# Maximum shift of a host atom, maximum gap near the Fermi level and outward shift of the neighbours for a set of point defects in crystals that contain arsenic

Here you find 8 point defects in crystals that contain arsenic with their maximum shift of a host atom, maximum gap near the Fermi level and outward shift of the neighbours, all calculated with PBE using VASP 6.6.1.

```
crystal,crystal structure,defect,max. shift of a host atom (Å),max. gap near the Fermi level (eV),mean outward shift of neighbours (Å)
K2SnAs2S6,P-3,"As vacancy, cell of 32 atoms",1.892,0.7,-0.716
Al5GaAs6,Pmm2,"Al vacancy (site 1 of 3), cell of 23 atoms",0.747,1.2,0.248
SrMg2As2,P-3m1,"As vacancy, −3% biaxial strain in the (0001) plane, cell of 29 atoms",0.203,1.2,-0.124
KMgAs,P4/nmm,"K vacancy, cell of 23 atoms",0.166,1.2,-0.013
Al2In3As3P2,R3m,"In-on-Al antisite (next to 3 As and 1 P), cell of 30 atoms",0.149,0.3,0.144
InAs,wurtzite,"As-on-In antisite, −3% biaxial strain in the (0001) plane, cell of 36 atoms",0.122,0.2,-0.022
AlAs,zinc blende,"Al-on-As antisite, cell of 32 atoms",0.097,0.5,0.097
In2AsP,R3m,"As-on-In antisite (next to 1 As and 3 P), cell of 28 atoms",0.065,0.3,-0.027
```

The maximum shift of a host atom ranges from 0.065 Å for the As-on-In antisite in In2AsP up to 1.892 Å for the As vacancy in K2SnAs2S6. On the whole, maximum shift of a host atom rises with maximum gap near the Fermi level in this table, though not in every case. There are exceptions, such as the As vacancy in SrMg2As2 and the As vacancy in K2SnAs2S6: the As vacancy in SrMg2As2 has the larger maximum gap near the Fermi level (1.2 eV against 0.7 eV), yet its maximum shift of a host atom is smaller (0.203 Å against 1.892 Å).